## Band gap and density computed for crystals with the zinc-blende structure that contain tellurium

The table lists the band gap and density of 8 crystals with the zinc-blende structure that contain tellurium, calculated with PBE in VASP.

```
crystal	band gap (eV)	density (g/cm³)
BeTe	2.02	4.98
PbTe	0.77	5.64
SrTe	2.77	3.42
BaTe	2.58	3.63
TiTe	0.00	4.77
BiTe	0.00	5.91
HgTe	0.00	7.40
WTe	0.00	9.10
```

Crystals with a higher density mostly have a smaller band gap. PbTe and TiTe run counter to this tendency. The density of PbTe (5.64 g/cm³) exceeds that of TiTe (4.77 g/cm³), whereas the band gap of PbTe (0.77 eV) is larger than that of TiTe (0.00 eV).

With PBE, calculated band gaps tend to come out smaller than measured values.